Here are 12 films with (11-20) faces, each with its band gap and surface energy as calculated by PBE. The calculations were run in GPAW 26.7.0.

\begin{tabular}{lrrrr}
\hline
crystal & crystal structure & film & band gap (eV) & surface energy (J/m²) \\
\hline
Sr2NF(11-20) & R-3m & 3.8 Å & 0.4 & 0.67 \\
VWCN(11-20) & R3m & 6.1 Å & 0.0 & 2.06 \\
MgCdS2(11-20) & P3m1 & 6.2 Å & 2.5 & 0.45 \\
GaAuTeS(11-20) & R3m & 4.3 Å & 1.8 & 0.04 \\
Ba2SO(11-20) & P3m1 & 6.9 Å & 2.1 & 0.22 \\
YAl3N4(11-20) & P3m1 & 4.9 Å & 1.6 & 1.37 \\
Ca2NF(11-20) & R-3m & 7.1 Å & 0.9 & 1.10 \\
As(11-20) & R-3m & 13.3 Å & 0.0 & 0.66 \\
YGa2(11-20) & P6/mmm & 6.4 Å & 0.0 & 1.17 \\
TaNbC2(11-20) & R-3m & 9.5 Å & 0.0 & 3.13 \\
ZnCdSe2(11-20) & R3m & 4.2 Å & 2.1 & 0.20 \\
ZrBeSi(11-20) & P6\_3/mmc & 3.7 Å & 0.0 & 2.21 \\
\hline
\end{tabular}

There is a general tendency in the table for a larger band gap to go along with a lower surface energy. Compare YAl3N4(11-20) and As(11-20): the band gap is larger for YAl3N4(11-20) (1.6 eV, against 0.0 eV), while the surface energy is higher (1.37 J/m², against 0.66 J/m²). If we separate the 3 crystals that contain sulfur from the rest, the mean surface energy comes to 0.24 J/m² for that group and 1.40 J/m² for the others. The surface energy ranges from 0.04 J/m² for GaAuTeS(11-20) up to 3.13 J/m² for TaNbC2(11-20).